We calculate the distance to the site's neighbours and change in volume per atom of 10 point defects in crystals that contain antimony. We use MACE-MPA-0 and run the calculations in MACE. The table below shows the results.

| crystal | crystal structure | defect | mean distance to neighbours (Å) | change in volume (%) |
|---|---|---|---|---|
| In2SbAs | P-4m2 | 25% Zn | 2.5936 | -5.622 |
| Sb | R-3m | 3.12% Ge | 2.7892 | -0.832 |
| Al4SbAs3 | P-42m | 6.25% Si, +1.5% biaxial strain in the (001) plane | 2.4838 | -0.629 |
| Mo3Sb7 | Im-3m | 7.14% Sn | 2.9386 | -0.021 |
| YSb | rock salt | 25% Sn | 3.1124 | 0.274 |
| ZnSnSb2 | I-42d | Ag-doped, cell of 32 atoms | 2.7031 | 0.523 |
| Tl3SbTe3 | R3m | 8.33% Zn | 3.9095 | 1.309 |
| GaInSb2 | P-4m2 | 12.5% Sn | 2.8760 | 1.464 |
| Al6SbAs4P | C222 | 12.5% Te | 2.6933 | 1.470 |
| OsSb2 | Pnnm | Nb-doped, cell of 24 atoms | 2.7603 | 1.605 |

The change in volume per atom of Nb-doped OsSb2 is 1.605 %. This is the largest value here. The smallest value belongs to In2SbAs with 25% Zn, at -5.622 %. Compare the change in volume per atom with the distance to the site's neighbours. No clear trend links them in this set.